Crystals of space group R-3m, calculated c-axis phonon-limited hole mobility at 300 K, density, formation energy and lattice parameter a

The table lists c-axis phonon-limited hole mobility at 300 K, density, formation energy and lattice parameter a for 14 crystals of space group R-3m, calculated with PBEsol in Quantum ESPRESSO. The mobility also draws on other calculations: HSE06 bands from VASP, and GGA electron–phonon couplings from Quantum ESPRESSO.

\begin{tabular}{lrrrr}
\hline
crystal & c-axis phonon-limited hole mobility at 300 K (cm²/(V s)) & density (g/cm³) & formation energy (eV/atom) & a (Å) \\
\hline
Al4C3 & 11 & 2.976 & -0.10 & 3.3374 \\
Sc4C3 & 18 & 3.272 & -0.34 & 3.7291 \\
ScGaIn2N4 & 16 & 7.289 & -0.46 & 3.1928 \\
InAlN2 & 118 & 6.778 & -0.49 & 3.0738 \\
MgGeN2 & 19 & 5.476 & -0.51 & 2.9653 \\
MgZnSe2 & 7 & 5.326 & -0.81 & 3.7933 \\
MgCdSe2 & 12 & 5.718 & -0.84 & 3.9291 \\
MgPbSe2 & 229 & 6.652 & -0.86 & 4.0727 \\
ScAl2InN4 & 201 & 5.561 & -1.08 & 3.0523 \\
ScAl2GaN4 & 234 & 5.010 & -1.20 & 2.9792 \\
Y2ScGaN4 & 293 & 5.903 & -1.44 & 3.2899 \\
YScAl2N4 & 513 & 4.813 & -1.52 & 3.1033 \\
ScAlN2 & 619 & 4.261 & -1.66 & 3.0319 \\
LiScS2 & 18 & 2.791 & -1.85 & 3.6465 \\
\hline
\end{tabular}

Of all entries, ScAlN2 has the highest c-axis phonon-limited hole mobility at 300 K, 619 cm²/(V s), and MgZnSe2 the lowest c-axis phonon-limited hole mobility at 300 K, 7 cm²/(V s). Crystals with a higher formation energy mostly have a lower c-axis phonon-limited hole mobility at 300 K, with some exceptions. One exception: the formation energy of MgPbSe2 is higher than that of LiScS2, −0.86 eV/atom against −1.85 eV/atom, yet its c-axis phonon-limited hole mobility at 300 K, 229 cm²/(V s), is higher than 18 cm²/(V s). Sc4C3 and MgZnSe2 give another counterexample. The formation energy of Sc4C3, −0.34 eV/atom, is higher than the −0.81 eV/atom of MgZnSe2, while the c-axis phonon-limited hole mobility at 300 K of Sc4C3, 18 cm²/(V s), is higher than the 7 cm²/(V s) of MgZnSe2. Mean c-axis phonon-limited hole mobility at 300 K: 283 cm²/(V s) for the 6 crystals that contain aluminium, 76 cm²/(V s) for the others.

Some of these crystals exist only on paper, and calculations of this kind do not show which ones can be made.